For 11 crystals that contain silver, the table gives the volume per atom, Young's modulus, Poisson's ratio and bulk modulus obtained from r2SCAN+rVV10 calculations in the unnamed plane-wave code.

| crystal | structure | volume per atom (Å³) | Young's modulus (GPa) | Poisson's ratio | bulk modulus (GPa) |
|---|---|---|---|---|---|
| CsAgO | I4/mmm | 26.2 | 26.1 | 0.336 | 26.6 |
| Cs4Ag3AuO4 | Fmm2 | 26.2 | 27.1 | 0.335 | 27.3 |
| Cs2AgAuO2 | Fmmm | 26.1 | 27.8 | 0.335 | 28.1 |
| Cs4AgAu3O4 | Fmm2 | 26.1 | 28.9 | 0.333 | 28.9 |
| NaAgSe | P4/nmm | 21.2 | 52.3 | 0.298 | 43.2 |
| InAgSe2 | I-42d | 27.6 | 34.0 | 0.396 | 54.3 |
| In2CuAgSe4 | I-4 | 25.8 | 46.7 | 0.369 | 59.6 |
| AgAu3O2 | R-3m | 17.4 | 19.2 | 0.463 | 86.2 |
| Cu3AgO2 | R-3m | 13.9 | 26.2 | 0.452 | 90.9 |
| In2Ag3BiO6 | C2/m | 15.6 | 71.9 | 0.401 | 120.5 |
| InAgO2 | R-3m | 14.6 | 83.7 | 0.394 | 131.9 |

Among these crystals, AgAu3O2 has the highest Poisson's ratio, at 0.463, while NaAgSe has the lowest, at 0.298. The bulk modulus and the Poisson's ratio tend to rise together: crystals with a higher bulk modulus mostly show a higher Poisson's ratio.

The tendency does not hold for NaAgSe and CsAgO. Of the two, NaAgSe has the higher bulk modulus (43.2 GPa against 26.6 GPa), while its Poisson's ratio is lower: 0.298 against 0.336. Of the entries, 4 contain caesium, and their mean Poisson's ratio is 0.335, compared with 0.396 for the remaining crystals.

These results do not show whether each crystal can be made. Some are known only on paper.